Calculations with PET-OMat-S in UPET gave the minimum optical phonon frequency and volume per atom of 12 crystals that contain iron, which are listed in the table.

```
crystal            min. optical phonon at Γ (cm⁻¹)  volume per atom (Å³)
TiFe3 (P4/mmm)                               181.6                  12.2
AlFe3O6 (R3)                                 180.5                  10.1
InFeCo2 (Heusler)                            169.0                  13.3
Mn2FeNi (P4/mmm)                             162.4                  10.8
V2FeSi (Heusler)                             136.1                  12.5
Mn3Ga2Fe3 (C2/m)                             113.5                  12.2
FeCoPd2 (Pmm2)                                99.5                  13.6
FeCoNi3Pt3 (Pmm2)                             86.0                  12.9
Hf3NbFe8 (P3m1)                               70.3                  13.7
FeAuB8 (C2/m)                                 51.1                   8.4
Sr2FeWSe6 (Fm-3m)                            -86.3                  25.1
Ca2TaFeO6 (I4/m)                            -124.2                  11.7
```

Sr2FeWSe6 had the largest volume per atom, at 25.1 Å³, and FeAuB8 the smallest, at 8.4 Å³. The minimum optical phonon frequency and the volume per atom showed no evident connection across these crystals. The phonon frequencies were listed in the table, with imaginary frequencies given as negative values. Any such value showed that the structure was unstable in the form computed.